**Calculated ionisation energy, electron affinity and band gap of films with (100) faces**

Listed below are the ionisation energy, electron affinity and band gap of 7 films with (100) faces, as calculated with rVV10 using VASP. Structural relaxation was carried out with r2SCAN before the calculations reported here.

| crystal | crystal structure | film | ionisation energy (eV) | electron affinity (eV) | band gap (eV) |
|---|---|---|---|---|---|
| Ba2SnPbO6(100) | I4/m | 11.8 Å | 6.05 | 5.8 | 0.23 |
| Zn3TeSeS(100) | Imm2 | 8.1 Å | 5.35 | 4.0 | 1.38 |
| SrBrF(100) | P4/nmm | 8.3 Å | 6.02 | 2.0 | 4.00 |
| Ag3PSe4(100) | Pmn2_1 | 11.8 Å | 5.28 | 4.5 | 0.80 |
| Si3Sn(100) | Pmn2_1 | 8.1 Å, H-capped | 4.82 | 3.6 | 1.18 |
| YSc4N5(100) | C2/m | 18.6 Å | 4.08 | 3.7 | 0.35 |
| AlGa2Sb3(100) | Imm2 | 8.7 Å | 4.72 | 4.1 | 0.62 |

In general, a larger electron affinity is accompanied by a smaller band gap. Counter to this tendency, the band gap of Ag3PSe4(100) (0.80 eV) is larger than that of YSc4N5(100) (0.35 eV), even though the electron affinity of Ag3PSe4(100) is larger (4.5 eV vs 3.7 eV).